The table below lists the change in volume per atom and distance to the site's neighbours of 14 point defects in crystals that contain molybdenum, all calculated with MACE-MPA-0 in MACE.

| crystal | crystal structure | defect | change in volume (%) | mean distance to neighbours (Å) |
|---|---|---|---|---|
| ReMoTe2S2 | Imm2 | 12.5% Bi | 0.814 | 2.9383 |
| TiNb2MoSi8 | C222 | 6.25% Bi | 3.210 | 2.9347 |
| WMo | CsCl type | 12.5% Pb | 2.844 | 2.8431 |
| Al10CoMo | R-3 | Ga-doped, cell of 48 atoms | 1.773 | 2.8186 |
| W4MoN5 | P-6m2 | Bi-doped, cell of 40 atoms | 9.623 | 2.7975 |
| TaMo4 | I4/m | Ti-doped, cell of 25 atoms | -0.479 | 2.7634 |
| TaNbAl12Mo2 | Pmmm | 4.17% Ni | -0.266 | 2.7461 |
| CrMo2N3 | P-6m2 | 25% Sb | 9.488 | 2.6555 |
| MoP2 | Cmc2_1 | 8.33% Ag | 1.446 | 2.5861 |
| CoMoSi | half-Heusler | Pt-doped, cell of 24 atoms | 1.912 | 2.5485 |
| W2MoN3 | P-6m2 | Sb-doped, cell of 24 atoms | 10.677 | 2.5353 |
| HfMoC2 | P-3m1 | Nb-doped, cell of 36 atoms | -0.622 | 2.3068 |
| TiMoN2 | P-6m2 | 25% Sb | 4.116 | 2.2627 |
| WMoN2 | Pmm2 | Cr-doped, cell of 32 atoms | -0.834 | 2.1447 |

Between the distance to the site's neighbours and the change in volume per atom there is no clear relation in this table. Pt-doped CoMoSi and Sb-doped W2MoN3 have nearly the same distance to the site's neighbours (2.5485 Å and 2.5353 Å), but clearly different values of change in volume per atom, 1.912 % and 10.677 %.